Crystals that contain gallium: band gap and formation energy

The table lists 13 crystals that contain gallium with their band gap and formation energy, calculated with r2SCAN in GPAW 26.7.0. The mean atomic mass requires no calculation beyond the formula.

| crystal | band gap (eV) | formation energy (eV/atom) | mean atomic mass (u) |
|---|---|---|---|
| Ga3BiAs2 (I-4m2) | 0.000 | -0.263 | 95 |
| GaTlTeS (Fmmm) | 0.000 | -0.065 | 108 |
| Y2GaInAs4 (P4/mmm) | 0.000 | -0.837 | 83 |
| Hf2GaPt (Pmmm) | 0.000 | -0.702 | 155 |
| Ga2CuAgSe4 (I-4) | 0.552 | -0.549 | 78 |
| AlGa3Sb4 (Amm2) | 0.589 | -0.248 | 90 |
| GaH3 (Fd-3m) | 0.732 | 0.253 | 18 |
| Ga4Ge2SeS (I-4) | 0.990 | -0.371 | 67 |
| GaSnCl5 (Immm) | 1.529 | -1.089 | 52 |
| Al5Ga3As7P (Cm) | 1.802 | -0.575 | 56 |
| GaInCdS4 (P222) | 1.976 | -0.819 | 61 |
| GaInTeS2 (Imm2) | 2.212 | -0.690 | 75 |
| Na2AlGaF8 (Amm2) | 6.611 | -3.251 | 25 |

A tendency is seen for the band gap to be smaller in crystals whose mean atomic mass is higher. Against the tendency, the band gap of GaInTeS2 is larger than that of GaH3 (2.212 eV against 0.732 eV), although GaInTeS2 has the higher mean atomic mass (75 u against 18 u). Mean band gap: 3.001 eV for the 3 crystals that contain aluminium, 0.799 eV for all others.

Calculations of this kind do not show whether all of these crystals can be made. Some of them exist only on paper.